For each of 16 point defects in crystals that contain indium, the table gives defect formation energy, maximum atomic spin moment and outward shift of the neighbours. These are r2SCAN results obtained with VASP 6.6.1.

```
crystal     crystal structure                                               defect  defect formation energy (eV)  max. spin moment of an atom (μB)  mean outward shift of neighbours (Å)
ScInN2                   C2/m           Sc vacancy (site 1 of 2), cell of 23 atoms                           9.6                              0.35                                  0.15
YScInN3                  P3m1                          Y vacancy, cell of 23 atoms                           9.0                              0.34                                  0.13
MgAlInO4                 Imma                         Mg vacancy, cell of 27 atoms                           9.0                              0.44                                  0.16
AlIn2N3                  P3m1           Al vacancy (site 1 of 2), cell of 35 atoms                           7.8                              0.54                                  0.56
AlIn5N6                  P3m1           In vacancy (site 4 of 5), cell of 35 atoms                           6.4                              0.58                                  0.21
In2CdO4                spinel                         Cd vacancy, cell of 27 atoms                           6.2                              0.43                                  0.11
YSc2InN4                 R-3m                         In vacancy, cell of 31 atoms                           5.7                              0.10                                  0.11
AlInS3               P6_3/mmc                         In vacancy, cell of 29 atoms                           5.5                              0.34                                  0.05
Al5InN6                    Cm            N vacancy (site 6 of 6), cell of 35 atoms                           5.0                              0.09                                 -0.03
YV2InO8                   I-4            O vacancy (3-fold site), cell of 23 atoms                           4.7                              1.21                                  0.02
Al2Ga2InN5                R3m  N vacancy (next to 3 Ga and 1 In), cell of 29 atoms                           3.6                              0.10                                 -0.07
InCuGeSe4                 I-4                         In vacancy, cell of 34 atoms                           3.6                              0.23                                 -0.18
Ga3In2N5                  R3m            N vacancy (site 2 of 5), cell of 29 atoms                           3.1                              0.10                                 -0.02
In2CdSe4                P-42m                         Cd vacancy, cell of 27 atoms                           3.0                              0.30                                 -0.52
LiInTe2                 I-42d                         Li vacancy, cell of 31 atoms                           3.0                              0.10                                 -0.14
MgIn4CdSe8              F-43m                  Mg-on-In antisite, cell of 28 atoms                          -0.3                              0.08                                 -0.03
```

Maximum atomic spin moment ranges from 0.08 μB for the Mg-on-In antisite in MgIn4CdSe8 to 1.21 μB for the O vacancy in YV2InO8. Crystals with a larger maximum atomic spin moment mostly have a larger outward shift of the neighbours as well.

Compare the O vacancy in YV2InO8 and the Sc vacancy in ScInN2: maximum atomic spin moment 1.21 μB against 0.35 μB, outward shift of the neighbours 0.02 Å against 0.15 Å. Here the larger maximum atomic spin moment comes with an outward shift of the neighbours that is smaller. Of the crystals listed, 3 contain oxygen. Their mean maximum atomic spin moment is 0.69 μB, against 0.25 μB for the others.